Table of work function and density of states near the Fermi level for sheets that contain sulfur

For this table I ran GPAW 26.7.0 with rSCAN on 10 sheets that contain sulfur and took their work function and density of states near the Fermi level from the output. The structures themselves come from an earlier relaxation with PBEsol.

```
crystal   work function (eV)  DOS within 0.2 eV of the Fermi level (states/eV per atom)
ReW2S6                  4.14                                                      0.469
NbWSe2S2                5.84                                                      0.561
NbWS4                   6.11                                                      0.409
NbMoS4                  6.23                                                      0.443
Nb2ReS6                 5.94                                                      0.353
ReMo2S6                 4.47                                                      0.439
VWSe2S2                 5.74                                                      0.575
ReMoS4                  4.68                                                      0.475
TaWSe2S2                5.78                                                      0.513
TiTeS                   5.15                                                      0.260
```

I can't find any clear relation between density of states near the Fermi level and work function in this table. NbMoS4 and ReMo2S6 have nearly the same density of states near the Fermi level (0.443 states/eV per atom and 0.439 states/eV per atom), but their work functions differ clearly: 6.23 eV and 4.47 eV.